## Table of change in volume per atom and distance to the site's neighbours for point defects in crystals that contain indium

Calculated here with PBEsol in GPAW: change in volume per atom and distance to the site's neighbours of 13 point defects in crystals that contain indium, one row per crystal.

```
crystal     crystal structure                                             defect  change in volume (%)  mean distance to neighbours (Å)
GaInSb2                   R3m   25% Zn, −1.5% biaxial strain in the (0001) plane                  -1.7                            2.603
In6PN5                   P3m1                                           16.7% Sn                   0.9                            2.147
GaInAs2                    Cm                                            8.33% S                   0.5                            2.575
InAs              zinc blende                         Sr-doped, cell of 32 atoms                   2.5                            2.928
In2AuSn2                 Aea2                                             25% Zn                  -0.1                            2.827
Li2InAg                 F-43m                         Ni-doped, cell of 32 atoms                  -2.0                            2.677
Al3In3AsP5               P3m1                         Pb-doped, cell of 48 atoms                   0.7                            2.683
CaIn2Si2                 P4mm                                             25% Mg                  -1.8                            2.996
AlIn2SbAs2               P3m1   25% Mg, −1.6% biaxial strain in the (0001) plane                   1.1                            2.657
In3As2P                 I-4m2  6.67% Pb, −1.5% biaxial strain in the (001) plane                   1.3                            2.727
In                        bcc                         La-doped, cell of 32 atoms                  -0.3                            3.350
In4SbAs3                P-42m    16.7% Se, +3% biaxial strain in the (001) plane                   1.2                            2.775
Ga2InSb3                 P3m1                                           16.7% Si                  -4.4                            2.553
```

For this set, change in volume per atom shows no obvious dependence on distance to the site's neighbours.